## Computed values of band gap, formation energy, density and mean nearest-neighbour distance for crystals of space group Amm2 that contain oxygen

Calculations with PBE+D3(BJ) in VASP 6.6.1 were carried out for 13 crystals of space group Amm2 that contain oxygen. The table gives the resulting band gap, formation energy, density and mean nearest-neighbour distance.

```json
[
  {"crystal": "Bi4BrCl3O4", "band gap (eV)": 2.487, "formation energy (eV/atom)": -1.37, "density (g/cm³)": 7.8, "mean nearest-neighbour distance (Å)": 2.5809},
  {"crystal": "ZrGePb2O6", "band gap (eV)": 2.174, "formation energy (eV/atom)": -2.00, "density (g/cm³)": 8.1, "mean nearest-neighbour distance (Å)": 2.0123},
  {"crystal": "MgZnGe4O10", "band gap (eV)": 1.623, "formation energy (eV/atom)": -1.75, "density (g/cm³)": 5.1, "mean nearest-neighbour distance (Å)": 1.8887},
  {"crystal": "MgGeO2", "band gap (eV)": 0.979, "formation energy (eV/atom)": -1.74, "density (g/cm³)": 4.6, "mean nearest-neighbour distance (Å)": 1.9948},
  {"crystal": "ZnSn3O4", "band gap (eV)": 0.749, "formation energy (eV/atom)": -1.27, "density (g/cm³)": 5.8, "mean nearest-neighbour distance (Å)": 2.1142},
  {"crystal": "MgPbO2", "band gap (eV)": 0.715, "formation energy (eV/atom)": -1.64, "density (g/cm³)": 7.7, "mean nearest-neighbour distance (Å)": 2.1536},
  {"crystal": "MgSnO2", "band gap (eV)": 0.571, "formation energy (eV/atom)": -1.76, "density (g/cm³)": 5.3, "mean nearest-neighbour distance (Å)": 2.1083},
  {"crystal": "Cu3AgO8", "band gap (eV)": 0.000, "formation energy (eV/atom)": 0.07, "density (g/cm³)": 5.6, "mean nearest-neighbour distance (Å)": 1.9140},
  {"crystal": "CdSn3O4", "band gap (eV)": 0.000, "formation energy (eV/atom)": -1.22, "density (g/cm³)": 6.4, "mean nearest-neighbour distance (Å)": 2.1923},
  {"crystal": "Zn5CdO6", "band gap (eV)": 0.000, "formation energy (eV/atom)": -1.09, "density (g/cm³)": 5.2, "mean nearest-neighbour distance (Å)": 1.9017},
  {"crystal": "CdNiO4", "band gap (eV)": 0.000, "formation energy (eV/atom)": -0.32, "density (g/cm³)": 6.0, "mean nearest-neighbour distance (Å)": 1.9609},
  {"crystal": "MgCuO2", "band gap (eV)": 0.000, "formation energy (eV/atom)": -1.50, "density (g/cm³)": 4.9, "mean nearest-neighbour distance (Å)": 2.0153},
  {"crystal": "CdSnO2", "band gap (eV)": 0.000, "formation energy (eV/atom)": -1.14, "density (g/cm³)": 6.5, "mean nearest-neighbour distance (Å)": 2.1778}
]
```

On the whole, the band gap is smaller where the formation energy is higher, though the tendency is not strict. Comparing Bi4BrCl3O4 with MgSnO2 gives a counterexample. The formation energy is higher for Bi4BrCl3O4 (-1.37 eV/atom against -1.76 eV/atom), while the band gap is larger (2.487 eV against 0.571 eV).

Averaged over the 3 crystals that contain germanium, the band gap is 1.592 eV. For the others the average is 0.452 eV. For MgZnGe4O10 and MgSnO2 the formation energy is -1.75 eV/atom and -1.76 eV/atom, nearly equal, whereas the band gap is clearly different, 1.623 eV and 0.571 eV.